## A table of crystals that contain magnesium with their effective hole mass and band gap

For 8 crystals that contain magnesium, the effective hole mass and band gap were calculated with rSCAN, using VASP, and are collected in the table that follows. It should be mentioned that the crystal structures had been relaxed with PBE before these values were calculated. The mean atomic mass in the table is not a result of the calculations. It follows directly from the chemical formula.

| crystal | hole mass (mₑ) | band gap (eV) | mean atomic mass (u) |
|---|---|---|---|
| NaMgVO4 (Cmcm) | 2.57 | 3.809 | 23.18 |
| Mg3ZnO4 (Imm2) | 2.00 | 2.968 | 25.29 |
| Mg2GeSnO6 (R3) | 1.93 | 3.575 | 33.59 |
| Mg2Zn3CdO6 (P3m1) | 1.21 | 1.721 | 37.76 |
| MgGeSeS (R3m) | 0.70 | 1.143 | 51.99 |
| MgCd4O5 (R3m) | 0.34 | 0.323 | 55.39 |
| MgCdSeS (P3m1) | 0.48 | 1.752 | 61.94 |
| MgPbSeS (R3m) | 0.32 | 1.129 | 85.63 |

On the whole, crystals with a larger effective hole mass have a lower mean atomic mass. One exception is MgCdSeS. Its effective hole mass of 0.48 mₑ exceeds the 0.34 mₑ of MgCd4O5, while its mean atomic mass, at 61.94 u, is higher than that of MgCd4O5, at 55.39 u.

Averaged over the 3 crystals that contain sulfur, the effective hole mass is 0.50 mₑ. For the remaining crystals the mean is 1.61 mₑ. The effective hole mass ranges from 0.32 mₑ for MgPbSeS to 2.57 mₑ for NaMgVO4.